Below are 15 crystals of space group Pmm2 that contain tellurium. For each, bulk modulus, mean nearest-neighbour distance and shear modulus were calculated with PBEsol, using VASP 6.6.1. Some of these crystals exist only on paper. Calculations of this kind cannot tell which ones can be made.

| crystal | bulk modulus (GPa) | mean nearest-neighbour distance (Å) | shear modulus (GPa) |
|---|---|---|---|
| MgPbTeSe | 35.28 | 2.8019 | 21.89 |
| HgPb3Te3S | 39.04 | 2.8713 | 21.33 |
| MgZnHg2Te4 | 42.27 | 2.7452 | 15.03 |
| Mg2ZnHgTe3S | 43.35 | 2.5827 | 15.34 |
| Mg4Te2SeS | 43.43 | 2.5806 | 13.62 |
| Cd4Te3Se | 43.98 | 2.7279 | 14.50 |
| Mg2Cd2Te2SeS | 45.23 | 2.6000 | 13.98 |
| Be2Cd4Te5Se | 48.56 | 2.6025 | 18.91 |
| Hg4TeSe3 | 48.57 | 2.6815 | 14.03 |
| Cd4TeSeS2 | 53.15 | 2.5891 | 15.51 |
| Zn4Te3Se | 53.38 | 2.5393 | 24.85 |
| Zn3HgTe2Se2 | 53.80 | 2.5381 | 21.58 |
| LiScTeS | 54.56 | 2.4968 | 30.92 |
| Zn4TeSe3 | 60.75 | 2.4656 | 27.40 |
| YCuTeO | 79.15 | 2.2636 | 30.70 |

The bulk modulus is highest for YCuTeO (79.15 GPa) and lowest for MgPbTeSe (35.28 GPa). Crystals with a higher bulk modulus mostly have a smaller mean nearest-neighbour distance. Compare Hg4TeSe3 and Mg2ZnHgTe3S. For Hg4TeSe3, the bulk modulus is 48.57 GPa, for Mg2ZnHgTe3S it is 43.35 GPa. So the bulk modulus of Hg4TeSe3 is higher. But the mean nearest-neighbour distance of Hg4TeSe3, 2.6815 Å, is larger than that of Mg2ZnHgTe3S, 2.5827 Å. For the 5 crystals that contain magnesium, the bulk modulus averages 41.91 GPa. For the remaining crystals it averages 53.49 GPa.